## Density of states near the Fermi level and formation energy of crystals that contain gold

Listed below are 8 crystals that contain gold with their density of states near the Fermi level and formation energy, each worked out in VASP with PBE.

```json
[
  {"crystal": "Au4Ru", "structure": "R-3m", "DOS within 0.2 eV of the Fermi level (states/eV per atom)": 0.68, "formation energy (eV/atom)": 0.200},
  {"crystal": "Ni3Au2Sn2", "structure": "C2/m", "DOS within 0.2 eV of the Fermi level (states/eV per atom)": 0.67, "formation energy (eV/atom)": -0.030},
  {"crystal": "CuAu2Pt3", "structure": "C2/m", "DOS within 0.2 eV of the Fermi level (states/eV per atom)": 0.55, "formation energy (eV/atom)": -0.043},
  {"crystal": "InAgAuPd", "structure": "R-3m", "DOS within 0.2 eV of the Fermi level (states/eV per atom)": 0.31, "formation energy (eV/atom)": -0.217},
  {"crystal": "GaAuTeS", "structure": "R3m", "DOS within 0.2 eV of the Fermi level (states/eV per atom)": 0.13, "formation energy (eV/atom)": -0.228},
  {"crystal": "Au3Pd3Sn2", "structure": "R3m", "DOS within 0.2 eV of the Fermi level (states/eV per atom)": 0.44, "formation energy (eV/atom)": -0.232},
  {"crystal": "TiAu4S4", "structure": "I-42m", "DOS within 0.2 eV of the Fermi level (states/eV per atom)": 0.05, "formation energy (eV/atom)": -0.251},
  {"crystal": "Li2Zn2AgAu", "structure": "P-6m2", "DOS within 0.2 eV of the Fermi level (states/eV per atom)": 0.33, "formation energy (eV/atom)": -0.294}
]
```

If you sort the crystals by density of states near the Fermi level, the formation energy generally climbs along with it, if not at every single step. Not every crystal fits, though. Au3Pd3Sn2 has a higher density of states near the Fermi level than InAgAuPd (0.44 states/eV per atom against 0.31 states/eV per atom), yet a lower formation energy (-0.232 eV/atom against -0.217 eV/atom).

Li2Zn2AgAu is a further exception. Its density of states near the Fermi level is higher than that of GaAuTeS (0.33 states/eV per atom against 0.13 states/eV per atom), yet its formation energy is lower than that of GaAuTeS (-0.294 eV/atom against -0.228 eV/atom). No crystal here goes above the density of states near the Fermi level of Au4Ru, which is 0.68 states/eV per atom, or below that of TiAu4S4, which is 0.05 states/eV per atom. Au4Ru and Ni3Au2Sn2 are almost twins in density of states near the Fermi level (0.68 states/eV per atom and 0.67 states/eV per atom) but not in formation energy, where they reach 0.200 eV/atom and -0.030 eV/atom.